Poisson's ratio, shear modulus, lattice parameter b and Debye temperature for a set of crystals of space group P1 that contain lead

The table below lists the Poisson's ratio, shear modulus, lattice parameter b and Debye temperature of 9 crystals of space group P1 that contain lead, calculated with PET-OMat-S in UPET 0.3.1.

| crystal | Poisson's ratio | shear modulus (GPa) | b (Å) | elastic Debye temperature (K) |
|---|---|---|---|---|
| Si20Ge2SnPb | 0.2295 | 50 | 8.84 | 462.7 |
| Si6PbC | 0.2706 | 47 | 6.49 | 412.1 |
| Si3Ge2Sn2PbC4 | 0.3142 | 37 | 6.17 | 327.5 |
| Si3Ge2SnPb2C4 | 0.3171 | 35 | 6.13 | 299.8 |
| SiGe2Pb | 0.2693 | 26 | 8.49 | 234.9 |
| PtPb3P2 | 0.3585 | 16 | 6.33 | 146.8 |
| Ba4SnPb3S8 | 0.2768 | 14 | 6.35 | 177.1 |
| SiSn6Pb5 | 0.3081 | 14 | 8.23 | 143.2 |
| Ba4Sn3PbS8 | 0.2943 | 11 | 6.35 | 163.6 |

Lattice parameter b ranges from 6.13 Å for Si3Ge2SnPb2C4 up to 8.84 Å for Si20Ge2SnPb. Where lattice parameter b is larger, Poisson's ratio is usually lower. Against the tendency, SiSn6Pb5 shows a larger lattice parameter b than Ba4SnPb3S8 (8.23 Å vs. 6.35 Å), while its Poisson's ratio is higher (0.3081 vs. 0.2768).